### Crystals that contain germanium: formation energy and effective hole mass

The entries in the table are the formation energy and effective hole mass of 8 crystals that contain germanium, computed with PBE in Quantum ESPRESSO 7.5.

```
crystal	formation energy (eV/atom)	hole mass (mₑ)
K2Hg3Ge2Se8 (C2)	-0.5087	1.1
SiGeSn2O8 (Pm)	-1.7563	1.6
MnGeO4 (Cmmm)	-1.6317	1.7
Zr2NiPtGe2 (P-4m2)	-0.8787	0.5
TiPtGe (half-Heusler)	-0.8666	0.6
HfGeO4 (Cmmm)	-2.4573	1.7
SiGeC14 (Imm2)	0.5532	0.5
SiGe2SnO8 (P3)	-1.7471	2.8
```

As a rule, though not always, a crystal with a higher formation energy has a smaller effective hole mass. The trend does not hold for K2Hg3Ge2Se8 and Zr2NiPtGe2. With -0.5087 eV/atom, K2Hg3Ge2Se8 has the higher formation energy (against -0.8787 eV/atom for Zr2NiPtGe2), but its effective hole mass is larger: 1.1 mₑ against 0.5 mₑ. The highest formation energy in the table belongs to SiGeC14 (0.5532 eV/atom), the lowest to HfGeO4 (-2.4573 eV/atom).